# Computed density, mean nearest-neighbour distance and formation energy for crystals that contain tungsten

In this section I turn to 8 crystals that contain tungsten. Their density, mean nearest-neighbour distance and formation energy, as listed below, come from calculations with r2SCAN that I carried out in VASP. The mean atomic mass in the table is not a result of the calculations. It follows directly from the chemical formula.

| crystal | structure | density (g/cm³) | mean atomic mass (u) | mean nearest-neighbour distance (Å) | formation energy (eV/atom) |
|---|---|---|---|---|---|
| Ta5W3 | P2/m | 17.584 | 182.0 | 2.76 | −0.086 |
| W3Mo2 | Fmmm | 15.561 | 148.7 | 2.74 | 0.004 |
| WMo | Cmme | 14.667 | 139.9 | 2.74 | 0.004 |
| Hf2Ta4WC7 | Cm | 14.086 | 96.3 | 2.21 | −0.757 |
| ZrHfW2N4 | I-4m2 | 13.173 | 86.7 | 2.19 | −0.899 |
| W2Si3Ge | I4_1md | 10.493 | 87.4 | 2.60 | −0.176 |
| TiWSiGe | Pmm2 | 9.118 | 83.1 | 2.61 | −0.170 |
| WS2O | P6/mmm | 4.819 | 66.0 | 2.12 | −0.832 |

Of the crystals in the table, Ta5W3 has the largest mean nearest-neighbour distance, 2.76 Å, and WS2O the smallest, 2.12 Å. I find that mean nearest-neighbour distance and formation energy tend to rise together: where the mean nearest-neighbour distance is larger, the formation energy is usually higher as well. I note an exception in Ta5W3 and W3Mo2. Although Ta5W3 has a larger mean nearest-neighbour distance (2.76 Å) than W3Mo2 (2.74 Å), its formation energy of −0.086 eV/atom is lower than the 0.004 eV/atom found for W3Mo2.